## Calculated density of states near the Fermi level, work function and surface energy of films that contain tungsten

This table gives the density of states near the Fermi level, work function and surface energy for 8 films that contain tungsten. The values come from calculations with PBEsol, done in GPAW.

```
crystal,crystal structure,film,DOS within 0.2 eV of the Fermi level (states/eV per atom),work function (eV),surface energy (J/m²)
Co2W2BP(010),Pmn2_1,17.5 Å,0.8,5.03,3.03
Hf2W2N5(010),C2/m,4.3 Å,0.4,2.98,1.44
WP2(100),C2/m,14.8 Å,0.4,4.70,1.80
TiWSi2Ge2(110),F222,8.2 Å,0.6,4.29,2.12
W3Si4Ge2(100),Fmm2,6.9 Å,0.7,4.43,2.31
WMoSi4(110),Imma,7.8 Å,0.4,4.87,2.78
HfNi4W(100),C2/m,15.6 Å,0.6,4.99,2.62
Ni4W(110),I4/m,12.0 Å,1.0,4.62,3.00
```

As a tendency, the density of states near the Fermi level is higher in crystals whose surface energy is higher. This does not hold for every pair. Compare WMoSi4(110) with TiWSi2Ge2(110). The surface energy is higher for WMoSi4(110) (2.78 J/m²) than for TiWSi2Ge2(110) (2.12 J/m²). Still, the density of states near the Fermi level of WMoSi4(110) is lower, at 0.4 states/eV per atom against 0.6 states/eV per atom.